Results for crystals that contain tin: density of states near the Fermi level, volume per atom and formation energy

For 9 crystals that contain tin we calculated density of states near the Fermi level, volume per atom and formation energy with PBE, using CP2K 2026.2, and collected the results in the table.

```
crystal             DOS within 0.2 eV of the Fermi level (states/eV per atom)  volume per atom (Å³)  formation energy (eV/atom)
LaPd2Sn (P4/mmm)                                                        0.540                22.283                      −0.624
SnPbBi2O6 (P4/mmm)                                                      0.172                17.036                      −0.609
LaSn3 (Cu3Au type)                                                      0.563                28.727                      −0.520
Ag3Sn4 (Amm2)                                                           0.394                23.983                       0.090
SnBi (NiAs type)                                                        0.537                33.122                       0.090
GeSn (I-4m2)                                                            0.459                24.264                       0.177
Si5Sn2Pb (Cmm2)                                                         0.071                26.243                       0.248
TlSn3N (Pm-3m)                                                          0.615                24.185                       0.476
GeSn3C2 (Imm2)                                                          0.291                22.108                       0.769
```

GeSn3C2 tops the table in formation energy with 0.769 eV/atom, while LaPd2Sn comes last with −0.624 eV/atom. In this table, the formation energy and the density of states near the Fermi level are not related in any clear way.